Calculated volume per atom, formation energy and net spin moment per atom of crystals of space group P-3m1

Below we give the volume per atom, formation energy and net spin moment per atom for 8 crystals of space group P-3m1, as calculated with PBEsol in VASP.

| crystal | volume per atom (Å³) | formation energy (eV/atom) | net moment per atom (μB) |
|---|---|---|---|
| TiCrN2 | 8.885 | -1.231 | 0.55 |
| Li2MnF6 | 10.140 | -2.654 | 0.33 |
| CaMn2S3 | 18.184 | -0.979 | 1.60 |
| Rb2ZnCoCl6 | 24.594 | -1.337 | 0.30 |
| Na2MnN2 | 13.396 | -0.109 | 0.48 |
| TiCrWN3 | 9.265 | -0.857 | 0.31 |
| MnAg2N2 | 11.515 | 0.252 | 0.48 |
| GdY2N3 | 14.515 | -1.842 | 1.17 |

The entries do not reveal a consistent dependence of the volume per atom on the formation energy. We split the table into the 5 crystals that contain nitrogen and the others. Their mean volume per atom is 11.515 Å³ and 17.639 Å³, respectively.